### Point defects in crystals that contain yttrium and their change in volume per atom and distance to the site's neighbours

Below are 9 point defects in crystals that contain yttrium. We calculated their change in volume per atom and distance to the site's neighbours with PBE, using the unnamed code.

| crystal | crystal structure | defect | change in volume (%) | mean distance to neighbours (Å) |
|---|---|---|---|---|
| Ba2YInTe5 | Cmc2_1 | Sb-doped, cell of 36 atoms | 0.0 | 3.09 |
| Y2ZnPt | P4/mmm | Al-doped, cell of 32 atoms | 0.2 | 3.29 |
| YScCo4B4 | P4/mmm | Zr-doped, cell of 40 atoms | -1.9 | 2.85 |
| YAl2 | cubic Laves | Zr-doped, cell of 24 atoms | -1.7 | 3.25 |
| YInN2 | Imm2 | Ti-doped, cell of 32 atoms | -1.3 | 2.26 |
| YSc4N5 | C2/m | 10% C | 1.1 | 2.34 |
| Y3ZnTlP4 | P-43m | Pb-doped, cell of 36 atoms | -1.0 | 2.99 |
| Y3Ti3Al2C2 | P4mm | Zn-doped, cell of 30 atoms | 0.0 | 3.16 |
| LaYAl2O6 | Imm2 | Si-doped, cell of 40 atoms | -0.9 | 1.82 |

Of all crystals in the table, Al-doped Y2ZnPt has the largest distance to the site's neighbours (3.29 Å). Si-doped LaYAl2O6 has the smallest distance to the site's neighbours (1.82 Å). The change in volume per atom does not tell you much about the distance to the site's neighbours here. We see no clear trend.